### Computed values of densities of states near the Fermi level, crystals of space group P3m1

Listed below are the densities of states near the Fermi level of 14 crystals of space group P3m1, as calculated with r2SCAN+rVV10 in VASP. Before these calculations, all structures were relaxed with PBEsol. Keep in mind that the mean atomic mass comes from the chemical formula, not from the calculations.

```
crystal	mean atomic mass (u)	DOS within 0.2 eV of the Fermi level (states/eV per atom)
CdSiBi2	139.61	0.42
CuAgSn	96.71	0.31
Cu2SbBr	82.19	0.21
TiWC	81.24	0.24
SiGe3Sn2	80.57	0.03
TaWMo2N4	76.59	0.68
Li2Ga2HgAs	71.47	0.17
GeSnC	67.78	0.35
Si5Sn3	62.07	0.05
GaInSb2N4	60.51	0.23
Si3Ge2Sn	58.04	0.05
Si3Sn2C	55.61	0.28
Cr3Al2WC2	52.23	0.69
Si3GeSnC3	38.95	0.12
```

If you sort the crystals by mean atomic mass, the density of states near the Fermi level does not rise or fall in any clear pattern. The highest density of states near the Fermi level in the table belongs to Cr3Al2WC2, with 0.69 states/eV per atom, and the lowest to SiGe3Sn2, with 0.03 states/eV per atom.